Density and mean nearest-neighbour distance of crystals of space group P4mm that contain germanium

For 8 crystals of space group P4mm that contain germanium, we calculated the density and mean nearest-neighbour distance with PBE as implemented in VASP 6.6.1. The column for mean atomic mass is derived from the formula, not from the calculations.

| crystal | density (g/cm³) | mean atomic mass (u) | mean nearest-neighbour distance (Å) |
|---|---|---|---|
| NbWSi2Ge2 | 8.78 | 79.70 | 2.69 |
| Zr2Ge2TeO | 6.89 | 78.55 | 2.64 |
| Zr2Ge2SeO | 6.71 | 70.45 | 2.58 |
| Zr2Ge2SO | 6.35 | 62.63 | 2.54 |
| Mn3GaFe3Ge | 8.13 | 59.34 | 2.56 |
| ZrGeO3 | 4.87 | 42.37 | 2.06 |
| SrCaAl7Ge | 2.98 | 38.92 | 2.77 |
| KSrAl7Ge | 2.86 | 38.82 | 2.81 |

Of all crystals listed, NbWSi2Ge2 has the highest density (8.78 g/cm³), while KSrAl7Ge has the lowest density (2.86 g/cm³). The density mostly increases with the mean atomic mass, so a higher mean atomic mass usually means a higher density.

A departure from this pattern appears for Zr2Ge2SeO and Mn3GaFe3Ge. The mean atomic mass is higher for Zr2Ge2SeO (70.45 u) than for Mn3GaFe3Ge (59.34 u), yet the density is lower for Zr2Ge2SeO (6.71 g/cm³) than for Mn3GaFe3Ge (8.13 g/cm³). The atoms of Zr2Ge2SeO are heavier, yet Zr2Ge2SeO is the less dense of the two. They take up more room, with a volume per atom of 17.43 Å³ against 12.12 Å³ for Mn3GaFe3Ge. Since density is the mean atomic mass divided by the volume per atom, this accounts for the difference. Along Zr2Ge2SO 6.35 g/cm³, Zr2Ge2SeO 6.71 g/cm³, Zr2Ge2TeO 6.89 g/cm³, where only one element changes down a group, each step raises the density.